Volume per atom and transverse speed of sound computed for a set of crystals that contain phosphorus

The table lists 10 crystals that contain phosphorus with their volume per atom and transverse speed of sound. We calculated these values with PBEsol, using VASP.

```
crystal,volume per atom (Å³),transverse speed of sound (km/s)
Al5GaAsPN4 (P3),13.708,4.377
TiPN3 (Amm2),12.718,4.371
Li5MoAsPN (Pmmm),12.752,3.867
InBP2 (P3m1),17.707,3.123
La4PS3 (Pm-3m),24.979,2.882
AlIn4P5 (R3m),24.352,2.802
Ca6AsP2I3 (C2/m),29.049,2.488
Ba6AsPN2 (Fm-3m),30.253,2.290
K4BeP2 (R-3m),31.347,2.262
La4PTe3 (Pm-3m),31.190,2.215
```

- Crystals with a higher transverse speed of sound tend to have a smaller volume per atom. The trend is not strict.
- The trend does not hold for Al5GaAsPN4 and TiPN3. Al5GaAsPN4 has a transverse speed of sound of 4.377 km/s, which is higher than the 4.371 km/s of TiPN3. Its volume per atom of 13.708 Å³ is still larger than the 12.718 Å³ of TiPN3.
- The 4 crystals that contain nitrogen have a mean volume per atom of 17.358 Å³. The remaining crystals average 26.437 Å³.
- Among these crystals, the volume per atom is largest for K4BeP2 (31.347 Å³). It is smallest for TiPN3 (12.718 Å³).